A table of band gaps for crystals that contain phosphorus

Using PW91 in VASP, we calculated the band gaps of 7 crystals that contain phosphorus, and the results are listed below. For the record, r2SCAN was used to relax the crystal structures before these values were calculated. For mean atomic mass, the formula is all that is needed, so this column is not a calculated property.

\begin{tabular}{lrr}
\hline
crystal & mean atomic mass (u) & band gap (eV) \\
\hline
BiP3Te4Se2 (Imm2) & 97.0 & 0.000 \\
CsCd4P3 (R-3m) & 84.4 & 0.000 \\
Nb4P3C (P3m1) & 59.6 & 0.000 \\
AgPO3 (Fd-3m) & 37.4 & 0.650 \\
CuP2 (P2\_1/c) & 41.8 & 0.847 \\
BPS4 (I-4) & 28.3 & 2.499 \\
Al2AsP (Pmn2\_1) & 40.0 & 1.691 \\
\hline
\end{tabular}

A higher mean atomic mass mostly comes with a smaller band gap in this table, though not in every case. Exceptions exist. For CuP2, the mean atomic mass is 41.8 u and the band gap 0.847 eV, for AgPO3 they are 37.4 u and 0.650 eV, so the mean atomic mass of CuP2 is higher while its band gap is larger.